### Calculated minimum direct gap, electron affinity and ionisation energy for films with (010) faces

10 films with (010) faces were calculated with SCAN in VASP. The table gives their minimum direct gap, electron affinity and ionisation energy. The crystal structures had been relaxed with PBE before these calculations.

```
crystal            crystal structure                    film  minimum direct gap (eV)  electron affinity (eV)  ionisation energy (eV)
TiSiO4(010)                     Cmmm                  15.9 Å                    1.254                   6.636                   7.891
GeSnO4(010)                     Cmmm                  10.0 Å                    1.171                   6.415                   7.534
NbVO5(010)                        Cm                   5.6 Å                    2.427                   5.163                   7.532
Li2ScBiS4(010)                  C2/m                   5.7 Å                    0.884                   4.381                   5.236
SiO2(010)                     Pna2_1                  14.2 Å                    4.175                   4.285                   8.434
Al2InAs3(010)                   Imm2                  12.4 Å                    1.522                   4.231                   5.356
ZnAs(010)                       Pbca                  11.0 Å                    1.287                   3.966                   4.942
Sc3InN4(010)                  P2_1/m                   6.5 Å                    1.114                   3.151                   4.260
NaAlO2(010)                   Pna2_1                   7.1 Å                    3.505                   2.513                   5.986
La2YSc3In3N9(010)                  –  7 Å, La at the surface                    1.823                   1.895                   3.452
```

- The ionisation energy is highest for SiO2(010) at 8.434 eV and lowest for La2YSc3In3N9(010) at 3.452 eV.
- The ionisation energy and the electron affinity tend to increase together across the table.
- Counterexample: SiO2(010), ionisation energy 8.434 eV, electron affinity 4.285 eV, against GeSnO4(010), ionisation energy 7.534 eV, electron affinity 6.415 eV. The ionisation energy is higher for SiO2(010), the electron affinity smaller.
- The 5 crystals that contain oxygen have a mean ionisation energy of 7.475 eV, the others one of 4.649 eV.